# Table of densities of states near the Fermi level, crystals that contain platinum

For 14 crystals that contain platinum, the densities of states near the Fermi level were calculated with PBE in FLEUR. The values are given below. The calculations used structures previously relaxed with PBEsol. The mean atomic mass is not a calculated result. It follows from the formula.

```
crystal             mean atomic mass (u)  DOS within 0.2 eV of the Fermi level (states/eV per atom)
Al3PtRhRu (P4mm)                   80.00                                                      0.223
CoPd2PtSi4 (Pm)                    72.40                                                      0.242
MnCo2Pt (Pmmm)                     91.97                                                      1.548
Pt2SiGe (P2_1/m)                  122.72                                                      0.244
MnAl2Pt4Ir (R-3m)                 135.18                                                      0.586
Fe2Co3Pt3 (P-4m2)                 109.22                                                      0.809
Fe6CoPt (P4/mmm)                   73.64                                                      0.616
LuNiPtSi2 (I4mm)                   96.98                                                      0.415
Fe2Ni5Pt (Cmmm)                    75.03                                                      0.763
CaPt5 (P6/mmm)                    169.25                                                      0.573
Pt3Sn (Cu3Au type)                175.99                                                      0.291
Co2Pt2Si3Ge (Pm)                   83.11                                                      0.187
PtSn2 (fluorite)                  144.17                                                      0.343
Li4AlAgPt2 (R-3m)                  69.10                                                      0.270
```

Sorting by the density of states near the Fermi level gives no clear ordering of the mean atomic mass. CoPd2PtSi4 (density of states near the Fermi level 0.242 states/eV per atom, mean atomic mass 72.40 u) and Pt2SiGe (density of states near the Fermi level 0.244 states/eV per atom, mean atomic mass 122.72 u) match in the one property but not in the other.

The density of states near the Fermi level ranges from 0.187 states/eV per atom for Co2Pt2Si3Ge to 1.548 states/eV per atom for MnCo2Pt. A mean density of states near the Fermi level of 0.272 states/eV per atom is found for the 4 crystals that contain silicon, against 0.602 states/eV per atom for the rest.